We calculate the densities of states near the Fermi level of 7 crystals that contain scandium with PBEsol in CP2K 2026.2 and collect the values in the table below. We take the crystal structures from an earlier relaxation with PBE. The mean atomic mass is not a result of the calculations but follows from the formula.

| crystal | structure | DOS within 0.2 eV of the Fermi level (states/eV per atom) | mean atomic mass (u) |
|---|---|---|---|
| ScNi5 | P6/mmm | 0.971 | 56 |
| Sc2TlBi3 | P-6m2 | 0.644 | 154 |
| Sc2InBi3 | P-6m2 | 0.516 | 139 |
| SrSc2NbO6 | R32 | 0.471 | 37 |
| BaSc2ZrS4 | C2/m | 0.391 | 56 |
| YScV2O6 | P-3m1 | 0.305 | 33 |
| Y2Sc2BN5 | I4/mmm | 0.054 | 35 |

ScNi5 has the highest density of states near the Fermi level in the table, 0.971 states/eV per atom, and Y2Sc2BN5 the lowest, 0.054 states/eV per atom. A higher mean atomic mass tends to go with a higher density of states near the Fermi level. Sc2InBi3 and ScNi5 go against this tendency: Sc2InBi3 has the higher mean atomic mass (139 u against 56 u), yet its density of states near the Fermi level is lower (0.516 states/eV per atom against 0.971 states/eV per atom).